Using VASP 6.6.1 with PBE, the lattice parameter a and density of states near the Fermi level were calculated for 13 crystals of space group I4/mcm, and the results are gathered in the table.

| crystal | a (Å) | DOS within 0.2 eV of the Fermi level (states/eV per atom) |
|---|---|---|
| ZnPb2 | 7.55 | 0.43 |
| PtPb2 | 7.09 | 0.54 |
| In2Ag | 6.95 | 0.42 |
| MnSn2 | 6.64 | 0.57 |
| Hf2Ge | 6.62 | 0.40 |
| AgAs2 | 6.59 | 0.38 |
| Hf2Si | 6.57 | 0.41 |
| CsAgF3 | 6.54 | 0.22 |
| Ta2Ir | 6.33 | 0.86 |
| KAgF3 | 6.21 | 0.25 |
| LuBiO3 | 6.16 | 0.16 |
| Ga2Pd | 6.06 | 0.40 |
| Ni2B | 4.97 | 0.63 |

Among these crystals, Ta2Ir has the highest density of states near the Fermi level at 0.86 states/eV per atom, while LuBiO3 has the lowest at 0.16 states/eV per atom. Within this table, the density of states near the Fermi level and the lattice parameter a show no clear relation to each other.